Basal-plane thermal expansion coefficient at 300 K and lattice thermal conductivity at 300 K of crystals of space group P3m1 that contain nitrogen

For 10 crystals of space group P3m1 that contain nitrogen, the following table gives the basal-plane thermal expansion coefficient at 300 K and lattice thermal conductivity at 300 K as calculated with PBEsol in VASP.

```json
[
  {"crystal": "AlBPN", "basal-plane thermal expansion coefficient at 300 K (×10⁻⁶/K)": 3.44, "lattice thermal conductivity at 300 K (W/(m K))": 196.58},
  {"crystal": "Al2GaN3", "basal-plane thermal expansion coefficient at 300 K (×10⁻⁶/K)": 3.22, "lattice thermal conductivity at 300 K (W/(m K))": 130.73},
  {"crystal": "AlGa2N3", "basal-plane thermal expansion coefficient at 300 K (×10⁻⁶/K)": 3.49, "lattice thermal conductivity at 300 K (W/(m K))": 128.18},
  {"crystal": "ScAl2N3", "basal-plane thermal expansion coefficient at 300 K (×10⁻⁶/K)": 3.09, "lattice thermal conductivity at 300 K (W/(m K))": 88.00},
  {"crystal": "Al2InN3", "basal-plane thermal expansion coefficient at 300 K (×10⁻⁶/K)": 3.85, "lattice thermal conductivity at 300 K (W/(m K))": 79.48},
  {"crystal": "Ga2InN3", "basal-plane thermal expansion coefficient at 300 K (×10⁻⁶/K)": 4.60, "lattice thermal conductivity at 300 K (W/(m K))": 70.37},
  {"crystal": "ScAlInN3", "basal-plane thermal expansion coefficient at 300 K (×10⁻⁶/K)": 8.96, "lattice thermal conductivity at 300 K (W/(m K))": 9.01},
  {"crystal": "YScInN3", "basal-plane thermal expansion coefficient at 300 K (×10⁻⁶/K)": 8.90, "lattice thermal conductivity at 300 K (W/(m K))": 8.69},
  {"crystal": "YScAlN3", "basal-plane thermal expansion coefficient at 300 K (×10⁻⁶/K)": 8.98, "lattice thermal conductivity at 300 K (W/(m K))": 8.18},
  {"crystal": "YScGaN3", "basal-plane thermal expansion coefficient at 300 K (×10⁻⁶/K)": 10.43, "lattice thermal conductivity at 300 K (W/(m K))": 5.22}
]
```

No crystal here goes above the basal-plane thermal expansion coefficient at 300 K of YScGaN3, which is 10.43 ×10⁻⁶/K, or below that of ScAl2N3, which is 3.09 ×10⁻⁶/K. If you sort the crystals by lattice thermal conductivity at 300 K, the basal-plane thermal expansion coefficient at 300 K generally falls as you go, if not at every single step. AlBPN goes against this: its lattice thermal conductivity at 300 K is higher than that of ScAl2N3 (196.58 W/(m K) against 88.00 W/(m K)), yet its basal-plane thermal expansion coefficient at 300 K is larger (3.44 ×10⁻⁶/K against 3.09 ×10⁻⁶/K). With only one element changing down its group, the basal-plane thermal expansion coefficient at 300 K wanders up and down: YScAlN3 8.98 ×10⁻⁶/K, YScGaN3 10.43 ×10⁻⁶/K, YScInN3 8.90 ×10⁻⁶/K. On average, the basal-plane thermal expansion coefficient at 300 K is 9.44 ×10⁻⁶/K for the 3 crystals that contain yttrium and 4.38 ×10⁻⁶/K for the rest.